## Elastic constant C13, elastic constant C33 and Grüneisen parameter of crystals of space group R-3m

For 19 crystals of space group R-3m, we calculated the elastic constant C13, elastic constant C33 and Grüneisen parameter using PBEsol as implemented in VASP, and the results are collected here.

| crystal | C13 (GPa) | C33 (GPa) | Grüneisen parameter at 300 K |
|---|---|---|---|
| TiCrC2 | 178.4 | 574.23 | 2.14 |
| CoCuO2 | 157.5 | 543.30 | 1.10 |
| YCuO2 | 94.7 | 288.70 | 0.28 |
| Al3Cu | 85.3 | 157.73 | 2.10 |
| Al3Ag | 77.9 | 139.08 | 2.13 |
| CaHgO2 | 57.0 | 256.20 | 0.88 |
| Al4C3 | 54.5 | 371.18 | 1.19 |
| CuInS2 | 52.6 | 222.49 | 0.29 |
| SrHgO2 | 50.8 | 193.34 | 0.75 |
| SrCN2 | 48.9 | 147.69 | 0.84 |
| BaHgO2 | 44.7 | 139.82 | 0.61 |
| TlBiS2 | 35.0 | 63.36 | 1.80 |
| YTlS2 | 34.0 | 90.40 | 1.68 |
| NaLaO2 | 31.6 | 76.70 | 1.53 |
| LiHF2 | 31.2 | 212.05 | 1.49 |
| TlSbTe2 | 27.4 | 45.89 | 1.72 |
| Bi | 27.3 | 43.22 | 0.90 |
| KYTe2 | 18.8 | 47.31 | 1.37 |
| K4ZnAs2 | 7.2 | 41.16 | 1.17 |

The Grüneisen parameter ranges from 0.28 for YCuO2 to 2.14 for TiCrC2. Across these crystals, the elastic constant C33 gives little guide to the Grüneisen parameter. The mean Grüneisen parameter comes to 1.81 across the 3 crystals that contain aluminium, and to 1.16 across the others.